The table below lists the longitudinal speed of sound, bulk modulus, minimum optical phonon frequency and Young's modulus of 11 crystals of three elements, all calculated with PBEsol in Quantum ESPRESSO.

```
crystal	longitudinal speed of sound (km/s)	bulk modulus (GPa)	min. optical phonon at Γ (cm⁻¹)	Young's modulus (GPa)
KZnSb (P4/nmm)	3.190	27.43	32.0	35.77
BaSeS (Cc)	3.460	37.77	54.3	33.58
TlAgSe (Pnma)	2.806	54.01	23.1	39.15
Al3P2N (Imm2)	8.396	109.62	135.1	146.66
Si2N2O (Cmc2_1)	9.460	125.03	178.6	222.64
AlCoCu (half-Heusler)	5.077	141.93	216.4	33.80
NiSb2O6 (P-31m)	6.037	146.90	98.5	175.18
HfAlNi2 (Heusler)	4.966	174.06	115.7	139.69
GaAlN2 (I-42d)	8.525	195.46	212.9	281.25
NiIrSi2 (Pmc2_1)	5.582	203.47	121.6	204.98
RuWO4 (Cmmm)	6.955	282.08	129.3	302.87
```

The Young's modulus tends to follow the longitudinal speed of sound, being higher for most crystals whose longitudinal speed of sound is higher. BaSeS and TlAgSe go against this tendency: with a longitudinal speed of sound of 3.460 km/s, BaSeS exceeds TlAgSe (2.806 km/s) in this respect, yet its Young's modulus, 33.58 GPa, is lower than that of TlAgSe, 39.15 GPa. The same holds for Al3P2N relative to NiIrSi2, where the longitudinal speed of sound is higher for Al3P2N (8.396 km/s versus 5.582 km/s) while the Young's modulus is lower for Al3P2N, at 146.66 GPa against 204.98 GPa. For the 3 crystals that contain nitrogen, the mean longitudinal speed of sound comes to 8.794 km/s, and for the rest it comes to 4.759 km/s.